**Calculated values of minimum direct gaps for crystals of space group R3c**

Calculations with LDA in CP2K were made for 10 crystals of space group R3c, and the minimum direct gaps obtained from them are listed below. Before these calculations, the structures had been relaxed with a different method, PBEsol. Unlike the other columns, the mean atomic mass was not calculated but taken from the chemical formula.

| crystal | minimum direct gap (eV) | mean atomic mass (u) |
|---|---|---|
| YScO3 | 4.497 | 36.4 |
| AlGaO3 | 3.884 | 28.9 |
| ScGaO3 | 3.860 | 32.5 |
| ScInO3 | 2.753 | 41.6 |
| AlInO3 | 2.342 | 38.0 |
| GaInO3 | 1.716 | 46.5 |
| AlInS3 | 1.525 | 47.6 |
| Ag3AsS3 | 1.329 | 70.7 |
| MgPbO3 | 1.073 | 55.9 |
| BiFeO3 | 0.969 | 62.6 |

The values of the minimum direct gap spanned the range between BiFeO3, with 0.969 eV, and YScO3, with 4.497 eV. Where the minimum direct gap was larger, the mean atomic mass was mostly lower. An exception was found in YScO3 and AlGaO3. Although the minimum direct gap was larger for YScO3 (4.497 eV) than for AlGaO3 (3.884 eV), the mean atomic mass of YScO3 was higher: 36.4 u against 28.9 u.